Crystals of three elements: computed minimum optical phonon frequency and volume per atom

The calculations covered 16 crystals of three elements. They were done in SevenNet 0.13.0 with SevenNet-l3i5. The table records the minimum optical phonon frequency and volume per atom for each.

```
crystal,structure,min. optical phonon at Γ (cm⁻¹),volume per atom (Å³)
In6Br5Cl,C2/m,-47.13,32.5
Tl6Br5Cl,C2/m,-33.25,32.8
Hf3SnS8,P-4m2,-28.52,21.0
BaVBi2,I4/mmm,19.72,33.2
Sr2Cd5Ag5,P-6m2,33.04,24.3
Ga4InSb5,Imm2,36.43,30.9
Fe3Ni3Pt2,P-4m2,38.98,12.3
Ga2In3Sb5,C2,43.95,33.7
In4AsP3,P-4m2,57.75,27.2
LaAl2Ni,Cmmm,63.29,20.3
TaReAs3,Cm,66.32,18.0
AlIn5N6,Cm,87.34,15.1
Ga2CO,R3m,109.16,12.8
HfCrSb2,P-3m1,116.40,22.3
HfSiC2,R3m,141.01,13.6
FeCoNi,Imm2,168.11,10.9
```

The largest volume per atom belonged to Ga2In3Sb5. It came to 33.7 Å³. The smallest belonged to FeCoNi, at 10.9 Å³. A higher minimum optical phonon frequency generally went with a smaller volume per atom. This was a tendency, not a strict rule. HfCrSb2 went against this. Its minimum optical phonon frequency was higher than that of Fe3Ni3Pt2 (116.40 cm⁻¹ against 38.98 cm⁻¹). Yet its volume per atom was larger: 22.3 Å³ against 12.3 Å³. Among the crystals that contain nickel, 3 in all, the volume per atom averaged 14.5 Å³. The remaining crystals averaged 24.4 Å³. We read the negative entries in the table as imaginary frequencies. Where they appeared, the structure was not stable in this form.